**Computed values for crystals of space group Amm2 that contain nitrogen: band gaps**

Using GPAW 26.7.0 with HSE06@PBE, the band gaps were calculated for 10 crystals of space group Amm2 that contain nitrogen, and the results are gathered in the table. Before these calculations, all structures were relaxed with PBE+D3(BJ). Only the mean atomic mass is not computed here. It is fixed by the formula of each crystal.

```
crystal,band gap (eV),mean atomic mass (u)
Al2InB3N6,2.98,23.77
Al2GaBN4,2.96,23.82
Al3B3P2N4,1.64,19.28
AlB5PN5,1.50,15.17
GaB5PN5,1.50,18.73
Ga2B4P3N3,1.30,26.47
In2B4P3N3,1.26,33.99
AlB5P2N4,1.25,16.58
InAlN2,1.14,42.45
Al2B4P3N3,1.04,19.35
```

Of all entries, Al2InB3N6 shows the largest band gap, 2.98 eV, and Al2B4P3N3 the smallest, 1.04 eV. Within this table, the mean atomic mass and the band gap show no clear relation to each other.

As with any such study, the calculations do not show which of these crystals can be made, and some of them have only ever existed on paper.